# Computed shear modulus and formation energy of crystals that contain niobium

For 19 crystals that contain niobium, I calculated the shear modulus and formation energy with PET-OMAD-S in UPET 0.3.1, and the results are in the table below.

| crystal | structure | shear modulus (GPa) | formation energy (eV/atom) |
|---|---|---|---|
| YHf2Nb | Pmm2 | 13.18 | 0.2134 |
| Hf5Ti5Nb2 | Pc | 21.43 | 0.0719 |
| ZrNb2 | Fmmm | 20.26 | 0.0622 |
| TiNbMo2 | P2/m | 49.15 | -0.0819 |
| TiNb2Al | P4/mmm | 23.05 | -0.0828 |
| TaNb3Al8 | Cm | 65.92 | -0.3186 |
| TiTa2NbRu4 | Cmmm | 71.95 | -0.3843 |
| TiNb2Al9 | C2/m | 87.34 | -0.4146 |
| Ti2NbMoSi4 | Pmm2 | 68.05 | -0.4870 |
| NbMoSi | Fmmm | 96.22 | -0.4904 |
| Nb4C3N2 | C2/m | 157.59 | -0.5391 |
| Ti2NbRu3 | P4/mmm | 86.65 | -0.5639 |
| Ta3NbC4 | P4/mmm | 150.42 | -0.6763 |
| Ta2Nb2CN | P3m1 | 83.00 | -0.7839 |
| Hf2TaNbC4 | I4/mmm | 164.19 | -0.8669 |
| Nb3MoN4 | Pm-3m | 128.45 | -0.9480 |
| Ti2NbW3N6 | P3m1 | 196.37 | -0.9753 |
| Nb4CN4 | I4/m | 140.23 | -0.9926 |
| Ta3NbP4 | C2 | 105.19 | -1.0488 |

There is a tendency for a higher formation energy to come with a lower shear modulus. Nb4C3N2 and Ta3NbP4 go the other way. The formation energy is -0.5391 eV/atom for Nb4C3N2 and -1.0488 eV/atom for Ta3NbP4, so higher for Nb4C3N2, but the shear modulus of Nb4C3N2 is higher, 157.59 GPa against 105.19 GPa. In terms of shear modulus, the range runs from 13.18 GPa for YHf2Nb up to 196.37 GPa for Ti2NbW3N6.